The table lists the densities of states near the Fermi level of 8 crystals of space group I4/mmm, calculated with HSE06 in VASP. The crystal structures were relaxed beforehand with PBEsol. The mean atomic mass is derived from the composition and does not depend on the calculations.

```
crystal        mean atomic mass (u)  DOS within 0.2 eV of the Fermi level (states/eV per atom)
Tl4Bi3Sb                        196                                                      0.430
Au2Sn                           171                                                      0.241
InAu2                           170                                                      0.277
AlAu2                           140                                                      0.204
HgO                             108                                                      0.226
Ba2MnCu2Se2O2                    72                                                      0.029
Lu2CuO4                          68                                                      0.071
Sc2CuO4                          31                                                      0.068
```

Among these crystals, the density of states near the Fermi level is highest for Tl4Bi3Sb, at 0.430 states/eV per atom, and lowest for Ba2MnCu2Se2O2, at 0.029 states/eV per atom. As a tendency, the mean atomic mass is higher for the crystals with a higher density of states near the Fermi level. The tendency fails for InAu2 and Au2Sn. Although InAu2 has the higher density of states near the Fermi level, 0.277 states/eV per atom against 0.241 states/eV per atom, its mean atomic mass of 170 u is lower than the 171 u of Au2Sn. The 3 crystals that contain copper have a mean density of states near the Fermi level of 0.056 states/eV per atom. For the others, the mean is 0.276 states/eV per atom.